Data set: elastic constant C13, volume per atom and shear modulus of crystals that contain mercury

We calculate the elastic constant C13, volume per atom and shear modulus of 6 crystals that contain mercury with LDA, running SIESTA 5.4.2, and collect the results in this table. Unlike the other columns, the mean atomic mass follows from the formula rather than from the calculations.

| crystal | mean atomic mass (u) | C13 (GPa) | volume per atom (Å³) | shear modulus (GPa) |
|---|---|---|---|---|
| HgSnS2 (R-3m) | 95.9 | 62 | 21.4 | 13.7 |
| MgCdHgS3 (P3m1) | 72.2 | 49 | 23.7 | 15.9 |
| MgHg2S3 (P3m1) | 86.9 | 47 | 24.2 | 15.3 |
| Hg3SeS2 (P3m1) | 124.1 | 55 | 26.0 | 10.8 |
| MgCdHgSe3 (P3m1) | 95.7 | 42 | 27.2 | 13.1 |
| MgCdHgTe3 (P3m1) | 120.0 | 32 | 33.2 | 12.9 |

HgSnS2 has the highest elastic constant C13 in the table, at 62 GPa, and MgCdHgTe3 has the lowest, at 32 GPa. The data show a tendency for the volume per atom to fall as the elastic constant C13 rises, so crystals with a higher elastic constant C13 mostly show a smaller volume per atom. Compare Hg3SeS2 with MgCdHgS3: Hg3SeS2 has a higher elastic constant C13 (55 GPa against 49 GPa), and still its volume per atom is larger (26.0 Å³ against 23.7 Å³).

Whether all of these crystals can be made lies outside what these calculations show. Some are known only on paper.